### Point defects in crystals that contain germanium: outward shift of the neighbours and maximum shift of a host atom

The table lists the outward shift of the neighbours and maximum shift of a host atom of 17 point defects in crystals that contain germanium. All values were calculated with GFN1-xTB in tblite 0.8.0.

| crystal | crystal structure | defect | mean outward shift of neighbours (Å) | max. shift of a host atom (Å) |
|---|---|---|---|---|
| SiGe3Sn2 | P3m1 | Ge vacancy (next to 1 Ge and 3 Si), cell of 23 atoms | −0.67 | 2.62 |
| Ge8Sn3C | Pm | Sn vacancy (next to 2 Ge and 2 Sn), cell of 23 atoms | −0.68 | 1.96 |
| Si14GeSn | Amm2 | Si vacancy (site 1 of 7), cell of 31 atoms | −0.41 | 1.24 |
| Si4GeSn3 | P2 | Si vacancy (site 2 of 3), cell of 31 atoms | −0.47 | 0.94 |
| Ge2Sn | P3m1 | Sn vacancy (site 1 of 2), cell of 23 atoms | −0.29 | 0.42 |
| Si6GeSnC6 | R3m | Si vacancy (site 3 of 6), cell of 41 atoms | 0.32 | 0.35 |
| Ge5Sn3 | P3m1 | Sn vacancy (site 2 of 3), cell of 31 atoms | −0.32 | 0.35 |
| Si2Ge3Sn | P3m1 | Si-on-Sn antisite, cell of 24 atoms | −0.17 | 0.20 |
| SiGe2Sn | P3m1 | Ge-on-Sn antisite (next to 1 Ge and 3 Si), cell of 32 atoms | −0.15 | 0.17 |
| Si3Ge4Sn | Pmm2 | Sn-on-Ge antisite (next to 4 Si), cell of 32 atoms | 0.15 | 0.16 |
| Si2GeSn | Pmm2 | Si-on-Ge antisite, cell of 32 atoms | −0.06 | 0.15 |
| SiGe11 | Cm | Ge vacancy (site 11 of 11), cell of 23 atoms | −0.07 | 0.12 |
| Si3Ge | Pmm2 | Si-on-Ge antisite, +1% biaxial strain in the (100) plane, cell of 32 atoms | −0.05 | 0.06 |
| Si3Ge2 | R3m | Si-on-Ge antisite (site 1 of 4), cell of 40 atoms | −0.05 | 0.05 |
| Si2Ge9Sn | P3m1 | Ge-on-Si antisite (site 1 of 2), cell of 36 atoms | 0.02 | 0.04 |
| SiGe | Pmma | Si-on-Ge antisite, cell of 32 atoms | −0.04 | 0.04 |
| SiGe3 | C2/m | Si-on-Ge antisite (site 2 of 2), +0.8% biaxial strain in the (100) plane, cell of 32 atoms | −0.03 | 0.04 |

Outward shift of the neighbours and maximum shift of a host atom tend to move in opposite directions. Where the outward shift of the neighbours is larger, the maximum shift of a host atom is usually smaller. Compare the Si vacancy in Si6GeSnC6 with the Ge vacancy in SiGe11. The outward shift of the neighbours is 0.32 Å for the Si vacancy in Si6GeSnC6 and −0.07 Å for the Ge vacancy in SiGe11. The maximum shift of a host atom, however, is 0.35 Å for the Si vacancy in Si6GeSnC6 and 0.12 Å for the Ge vacancy in SiGe11, so that of the Si vacancy in Si6GeSnC6 is larger. The Sn-on-Ge antisite in Si3Ge4Sn and the Si-on-Ge antisite in Si3Ge2 form another exception. The outward shift of the neighbours of the Sn-on-Ge antisite in Si3Ge4Sn (0.15 Å) is larger than that of the Si-on-Ge antisite in Si3Ge2 (−0.05 Å). The maximum shift of a host atom of the Sn-on-Ge antisite in Si3Ge4Sn (0.16 Å) is, however, larger than that of the Si-on-Ge antisite in Si3Ge2 (0.05 Å).